Band gap and effective electron mass for a set of crystals of two elements

Here are 6 crystals of two elements with their band gap and effective electron mass, all calculated with r2SCAN+D3(BJ) in GPAW. These values use structures that I first relax with PBEsol.

```
crystal              band gap (eV)  electron mass (mₑ)
SrCl2 (fluorite)             5.989                0.72
BaS2 (I4/mmm)                1.545                0.48
Li2S (antifluorite)          3.859                0.39
CuI (zinc blende)            1.803                0.18
CdS (wurtzite)               1.649                0.16
CdTe (wurtzite)              1.300                0.10
```

- As a rule, though not a strict one, a crystal with a larger band gap also has a larger effective electron mass.
- CuI and BaS2 go against this: CuI has the larger band gap (1.803 eV against 1.545 eV), yet its effective electron mass is smaller, 0.18 mₑ against 0.48 mₑ.
- SrCl2 has the largest band gap in the table, 5.989 eV, and CdTe the smallest, 1.300 eV.